**A table of effective hole mass and band gap for crystals that contain magnesium**

In this example we computed the effective hole mass and band gap of 8 crystals that contain magnesium. Every calculation used LDA and was run in Quantum ESPRESSO. As a first step, done beforehand, the crystal structures had been relaxed with PBE.

```
crystal     structure  hole mass (mₑ)  band gap (eV)
MgZnCdS3         P3m1           0.433           1.38
Mg4NbInO8         I-4           3.587           2.54
Mg2TiSiO6          R3           1.623           3.31
CaMgTe4        P2_1/c           0.526           1.29
MgZn2CdTe4         Cm           0.181           0.87
BaMgTe4        P2_1/c           0.423           0.93
MgZn2CdO4        P3m1           0.596           0.50
MgSiO3            R3c           1.786           5.05
```

The largest effective hole mass in the table belonged to Mg4NbInO8, with 3.587 mₑ, and the smallest to MgZn2CdTe4, with 0.181 mₑ. As a rule, a larger band gap went along with a larger effective hole mass in this table. The rule was a tendency, and it had exceptions. Not all crystals followed this. Compared with MgZn2CdO4, MgZnCdS3 had a larger band gap, 1.38 eV against 0.50 eV, and still a smaller effective hole mass, 0.433 mₑ against 0.596 mₑ. The mean effective hole mass was 1.898 mₑ for the 4 crystals that contain oxygen and 0.391 mₑ for all the others.